**Crystals that contain tellurium: elastic constant C33, maximum zone-centre phonon frequency without LO shift and Debye temperature**

We consider 9 crystals that contain tellurium. Their elastic constant C33, maximum zone-centre phonon frequency without LO shift and Debye temperature, given in the table, are results of MACE-MPA-0 calculations carried out in MACE.

```
crystal    structure  C33 (GPa)  max. phonon at Γ, no LO shift (cm⁻¹)  elastic Debye temperature (K)
Ba3Zr2Te7     I4/mmm       64.1                                176.62                            170
In2TeSe       P4/mmm       47.5                                 82.89                            172
AgSnTeSe         R3m       64.7                                135.03                            174
Mn2TeSe        P-6m2       71.9                                162.46                            237
Zn2TeSe         R-3m      100.0                                151.82                            247
YBiTeO2         I4mm      113.0                                423.14                            248
Zr6TiTe2       P-62m      144.3                                213.79                            285
LaGdTeO2        P3m1      155.0                                371.92                            293
Sc2TeO6          R-3      163.7                                781.08                            418
```

A higher elastic constant C33 is generally accompanied by a higher Debye temperature in this table. Consider, as a counterexample, Ba3Zr2Te7 and In2TeSe. The elastic constant C33 is 64.1 GPa for Ba3Zr2Te7 and 47.5 GPa for In2TeSe, whereas the Debye temperature is 170 K and 172 K, so the Debye temperature of Ba3Zr2Te7 is lower despite its higher elastic constant C33. The Debye temperature is highest for Sc2TeO6, which reaches 418 K, and lowest for Ba3Zr2Te7, which has 170 K. If we separate the 3 crystals that contain oxygen from the rest, we find a mean Debye temperature of 320 K for them and of 214 K for the others.